The table lists the band gap, electron affinity and ionisation energy of 10 single layers that contain sulfur, calculated with PBE in PySCF.

| crystal | band gap (eV) | electron affinity (eV) | ionisation energy (eV) |
|---|---|---|---|
| Bi2S3 | 1.1 | 5.6 | 6.7 |
| HfS2 | 1.4 | 5.2 | 6.6 |
| InS | 1.7 | 4.8 | 6.5 |
| Hf3SeS5 | 1.2 | 5.2 | 6.4 |
| PtS2 | 1.8 | 4.4 | 6.2 |
| MoS2 | 1.6 | 4.3 | 5.9 |
| In2TeS | 1.3 | 4.4 | 5.8 |
| Pt2TeS3 | 1.4 | 4.2 | 5.6 |
| NbReS4 | 1.2 | 4.4 | 5.6 |
| PtTeS | 0.6 | 4.2 | 4.8 |

Bi2S3 tops the table in ionisation energy with 6.7 eV. PtTeS sits at the bottom with 4.8 eV. The electron affinity and the ionisation energy mostly increase together across the table. Compare NbReS4 and MoS2. The electron affinity of NbReS4 is larger, 4.4 eV against 4.3 eV, yet its ionisation energy of 5.6 eV is lower than the 5.9 eV of MoS2. Crystals that contain tellurium, 3 in all, average 5.4 eV in ionisation energy, against 6.3 eV for the remainder.